## Crystals that contain oxygen: band gap, formation energy and mean nearest-neighbour distance

For 9 crystals that contain oxygen, this entry gives band gap, formation energy and mean nearest-neighbour distance as obtained from revPBE calculations in SIESTA 5.4.2.

| crystal | structure | band gap (eV) | formation energy (eV/atom) | mean nearest-neighbour distance (Å) |
|---|---|---|---|---|
| HfO2 | P4_2/nmc | 4.6 | −3.3303 | 2.0781 |
| Zr3GeO8 | I-42m | 3.8 | −2.9302 | 1.9808 |
| Zr3HfO8 | R-3m | 3.3 | −3.3672 | 2.2228 |
| TiCdSi2O7 | C2 | 2.8 | −2.3586 | 1.7293 |
| Li2HfWO6 | P4/m | 2.1 | −2.4825 | 2.0402 |
| Zr2SnPbO6 | P4/mmm | 2.1 | −2.3879 | 2.2710 |
| Ba2NbRuO6 | Fm-3m | 0.0 | −2.4627 | 2.2044 |
| NbVO4 | Cmmm | 0.0 | −2.4804 | 2.0101 |
| Sr3V2O7 | I4/mmm | 0.0 | −2.7557 | 2.1162 |

Sorting the table by mean nearest-neighbour distance does not bring the band gaps into any clear order. Similar mean nearest-neighbour distance does not imply similar band gap: Zr3HfO8 (2.2228 Å, 3.3 eV) and Ba2NbRuO6 (2.2044 Å, 0.0 eV) show this. Between TiCdSi2O7, at 1.7293 Å, and Zr2SnPbO6, at 2.2710 Å, lie all other mean nearest-neighbour distances of the table.